# Surface energy, work function and density of states near the Fermi level in a set of films with (110) faces

This table covers surface energy, work function and density of states near the Fermi level for 12 films with (110) faces. The numbers come from calculations. They were run in VASP 6.6.1 with PBEsol.

```json
[
  {"crystal": "ZnCuO2(110)", "crystal structure": "Pmma", "film": "5.9 Å", "surface energy (J/m²)": 0.36, "work function (eV)": 4.98, "DOS within 0.2 eV of the Fermi level (states/eV per atom)": 0.681},
  {"crystal": "Sr3Zn4Sb4(110)", "crystal structure": "Immm", "film": "13.1 Å", "surface energy (J/m²)": 0.38, "work function (eV)": 3.07, "DOS within 0.2 eV of the Fermi level (states/eV per atom)": 0.355},
  {"crystal": "CuAgO4(110)", "crystal structure": "Imma", "film": "6.1 Å", "surface energy (J/m²)": 0.45, "work function (eV)": 6.93, "DOS within 0.2 eV of the Fermi level (states/eV per atom)": 0.827},
  {"crystal": "Al3Ni2Au3(110)", "crystal structure": "P4mm", "film": "11.5 Å", "surface energy (J/m²)": 1.08, "work function (eV)": 4.73, "DOS within 0.2 eV of the Fermi level (states/eV per atom)": 0.437},
  {"crystal": "NbWGe4(110)", "crystal structure": "C2/m", "film": "6.2 Å", "surface energy (J/m²)": 1.88, "work function (eV)": 4.79, "DOS within 0.2 eV of the Fermi level (states/eV per atom)": 0.619},
  {"crystal": "FeNi2Pt(110)", "crystal structure": "Imma", "film": "4.2 Å", "surface energy (J/m²)": 2.08, "work function (eV)": 5.25, "DOS within 0.2 eV of the Fermi level (states/eV per atom)": 1.099},
  {"crystal": "ZrTiSi4(110)", "crystal structure": "C2/m", "film": "7.0 Å", "surface energy (J/m²)": 2.09, "work function (eV)": 3.24, "DOS within 0.2 eV of the Fermi level (states/eV per atom)": 0.468},
  {"crystal": "NiSi(110)", "crystal structure": "Pnma", "film": "5.6 Å", "surface energy (J/m²)": 2.25, "work function (eV)": 4.76, "DOS within 0.2 eV of the Fermi level (states/eV per atom)": 0.511},
  {"crystal": "Al2CoIr(110)", "crystal structure": "P4/mmm", "film": "8.3 Å", "surface energy (J/m²)": 2.33, "work function (eV)": 5.05, "DOS within 0.2 eV of the Fermi level (states/eV per atom)": 0.601},
  {"crystal": "HfTiSi4(110)", "crystal structure": "F222", "film": "8.5 Å", "surface energy (J/m²)": 2.39, "work function (eV)": 4.16, "DOS within 0.2 eV of the Fermi level (states/eV per atom)": 0.593},
  {"crystal": "CoNiCu(110)", "crystal structure": "I4mm", "film": "5.2 Å", "surface energy (J/m²)": 2.47, "work function (eV)": 4.86, "DOS within 0.2 eV of the Fermi level (states/eV per atom)": 1.198},
  {"crystal": "TaMo(110)", "crystal structure": "CsCl type", "film": "18.1 Å", "surface energy (J/m²)": 2.95, "work function (eV)": 4.69, "DOS within 0.2 eV of the Fermi level (states/eV per atom)": 0.765}
]
```

A larger work function mostly goes with a higher density of states near the Fermi level. The link is not strict. An exception is Al2CoIr(110) compared with TaMo(110). Its work function is larger: 5.05 eV versus 4.69 eV. Its density of states near the Fermi level is lower: 0.601 states/eV per atom versus 0.765 states/eV per atom. Split the table into two groups. The 3 crystals that contain copper have a mean density of states near the Fermi level of 0.902 states/eV per atom. The rest average 0.605 states/eV per atom.